### Change in volume per atom and distance to the site's neighbours for aluminium-doped crystals

I computed change in volume per atom and distance to the site's neighbours for 11 aluminium-doped crystals with PET-OMAD-S, using UPET 0.3.1. The results are in the table.

| crystal | crystal structure | defect | change in volume (%) | mean distance to neighbours (Å) |
|---|---|---|---|---|
| Si2Ge3C | P3m1 | Al-doped, cell of 24 atoms | -0.08 | 2.3948 |
| MoN | P6_3mc | Al-doped, cell of 32 atoms | -0.37 | 2.0826 |
| NbC | zinc blende | Al-doped, cell of 32 atoms | -0.59 | 2.0414 |
| NiCuAgSn | F-43m | Al-doped, cell of 32 atoms | -1.31 | 2.5705 |
| SiGe2Pb | R3m | Al-doped, cell of 28 atoms | 0.16 | 2.5243 |
| ZrB2 | P6/mmm | Al-doped, cell of 24 atoms | 4.67 | 2.0109 |
| GeSiC2 | R3m | Al-doped, cell of 28 atoms | 1.10 | 2.0194 |
| ZrNi3 | P6_3/mmc | Al-doped, cell of 24 atoms | 1.83 | 2.6512 |
| Ge11Pb | P3m1 | Al-doped, cell of 48 atoms | -1.60 | 2.4435 |
| Ca2ZnSi2Ge | Pmm2 | Al-doped, cell of 24 atoms | 0.77 | 2.4002 |
| Cu | fcc | Al-doped, cell of 27 atoms | 0.92 | 2.5376 |

The distance to the site's neighbours does not track the change in volume per atom here, as far as I can see. Of all entries, Al-doped ZrB2 has the largest change in volume per atom (4.67 %) and Al-doped Ge11Pb the smallest (-1.60 %).